What follows is a table of maximum zone-centre phonon frequency without LO shift, formation energy and volume per atom for 11 crystals of four elements, computed with MACE-MPA-0+D3(BJ) in MACE 0.3.16.

```
crystal            max. phonon at Γ, no LO shift (cm⁻¹)  formation energy (eV/atom)  volume per atom (Å³)
Mg2ZrSiO6 (Pmm2)                                  883.4                     -2.8016                12.066
KScTi2O6 (Amm2)                                   814.3                     -3.0918                11.930
Hf2TiSnO8 (I-42m)                                 726.7                     -3.0965                10.916
CaSn3Pb2O9 (P4mm)                                 720.9                     -1.8764                13.741
LaIn2SbO6 (P-3m1)                                 588.4                     -2.1032                15.224
ZrHfSeO3 (Pmm2)                                   575.8                     -2.9256                16.055
Mg2Zn3CdO6 (Cm)                                   567.4                     -1.9125                12.693
LuAgSeO (I4_1md)                                  494.9                     -1.5811                18.099
Zn3BeCd4Se8 (Pm)                                  477.4                     -0.6025                24.819
Ga5SbAs2P2 (R3m)                                  367.6                     -0.2772                22.804
Mn2CuAsSe4 (Cm)                                   237.6                     -0.2298                22.668
```

There is a tendency for a larger volume per atom to go with a lower maximum zone-centre phonon frequency without LO shift. It is a tendency, not a strict rule. An example that does not fit is Mg2ZrSiO6, whose volume per atom of 12.066 Å³ is larger than the 10.916 Å³ of Hf2TiSnO8, while its maximum zone-centre phonon frequency without LO shift, at 883.4 cm⁻¹, is higher than the 726.7 cm⁻¹ of Hf2TiSnO8. The volume per atom ranges from 10.916 Å³ for Hf2TiSnO8 up to 24.819 Å³ for Zn3BeCd4Se8. The 8 crystals that contain oxygen have a mean volume per atom of 13.841 Å³, the others one of 23.430 Å³.